Crystals that contain nitrogen: Fermi velocity and density of states near the Fermi level

Given below are Fermi velocity and density of states near the Fermi level of 8 crystals that contain nitrogen, as calculated with LDA (VWN) using FLEUR MaX-R8.1. Prior to these calculations, all structures had been relaxed with PBEsol. The mean atomic mass column is fixed by composition and is not a result of the calculations.

| crystal | structure | mean atomic mass (u) | mean Fermi velocity (×10⁵ m/s) | DOS within 0.2 eV of the Fermi level (states/eV per atom) |
|---|---|---|---|---|
| HfTaN2 | P-6m2 | 96.86 | 5.0 | 0.320 |
| LaHfN2 | P4/mmm | 86.35 | 7.6 | 0.261 |
| YHfN2 | P4/mmm | 73.85 | 9.3 | 0.208 |
| HfTiCN | P3m1 | 63.09 | 3.2 | 0.570 |
| NbMoN2 | P-3m1 | 54.22 | 6.1 | 0.385 |
| NbN | rock salt | 53.46 | 8.4 | 0.481 |
| TiNbCN | R3m | 41.70 | 6.4 | 0.341 |
| TiVCN | P3m1 | 31.21 | 2.0 | 0.960 |

The highest Fermi velocity is found for YHfN2 (9.3 ×10⁵ m/s), the lowest for TiVCN (2.0 ×10⁵ m/s). A tendency is seen: as the Fermi velocity rises, the density of states near the Fermi level mostly falls.

The trend is not followed by NbN and HfTaN2. The Fermi velocity of NbN is higher (8.4 ×10⁵ m/s, against 5.0 ×10⁵ m/s for HfTaN2), while the density of states near the Fermi level of NbN, at 0.481 states/eV per atom, is higher than the 0.320 states/eV per atom of HfTaN2. The mean Fermi velocity is 3.9 ×10⁵ m/s for the 3 crystals that contain titanium and 7.3 ×10⁵ m/s for all others.